The table lists 9 films with (001) faces. For each, it gives the work function and density of states near the Fermi level. All values were calculated with LDA in SIESTA 5.4.2. These calculations used fixed structures. They had been relaxed earlier with PBE.

| crystal | crystal structure | film | work function (eV) | DOS within 0.2 eV of the Fermi level (states/eV per atom) |
|---|---|---|---|---|
| ZrSi2(001) | Cmcm | 5.5 Å | 4.28 | 0.5 |
| Zr2Hf3(001) | C2/m | 21.7 Å | 3.31 | 1.2 |
| TiNbN2(001) | I4_1/amd | 6.5 Å | 3.10 | 0.5 |
| Al2Ni(001) | Immm | 4.0 Å | 4.02 | 0.8 |
| Ni3Bi4(001) | C2/m | 16.6 Å | 4.24 | 0.6 |
| Sc2AlAs3(001) | Immm | 17.2 Å | 4.19 | 0.2 |
| Zr2HfN3(001) | I4/mmm | 20.6 Å | 2.23 | 0.3 |
| RhGe(001) | Pnma | 9.7 Å | 4.63 | 0.5 |
| InCuHg2P2(001) | – | 7 Å, Hg at the surface | 4.66 | 0.5 |

The top value of the work function belongs to InCuHg2P2(001): 4.66 eV. The bottom value belongs to Zr2HfN3(001): 2.23 eV. Sort the crystals by work function. The density of states near the Fermi level then shows no clear order. Split the table into two groups. The 3 crystals that contain zirconium have a mean work function of 3.27 eV. The rest average 4.14 eV.